Computed band gaps across crystals of space group P3m1 that contain selenium

Using GPAW with HSE06@PBE, we calculated the band gaps of 8 crystals of space group P3m1 that contain selenium. The results are tabulated here. Before the present calculations, each structure was relaxed with r2SCAN+rVV10. No calculation enters the mean atomic mass, which is fixed by the formula.

| crystal | band gap (eV) | mean atomic mass (u) |
|---|---|---|
| Mo2Te2SeS | 0.76 | 93 |
| W2Mo2Se7S | 1.07 | 95 |
| ZrHf2Se5S | 1.18 | 97 |
| Mo2Te3Se | 1.08 | 109 |
| GeBi3SbSe7 | 0.66 | 115 |
| WMo3Te6Se2 | 0.89 | 116 |
| W2Mo2Te5Se3 | 1.05 | 120 |
| W2Te3Se | 1.21 | 138 |

Among all entries, W2Te3Se has the largest band gap at 1.21 eV, while GeBi3SbSe7 has the smallest at 0.66 eV. Across these crystals, band gap does not follow mean atomic mass in any evident way. Despite similar mean atomic masses, 115 u for GeBi3SbSe7 and 116 u for WMo3Te6Se2, their band gaps differ clearly: 0.66 eV against 0.89 eV.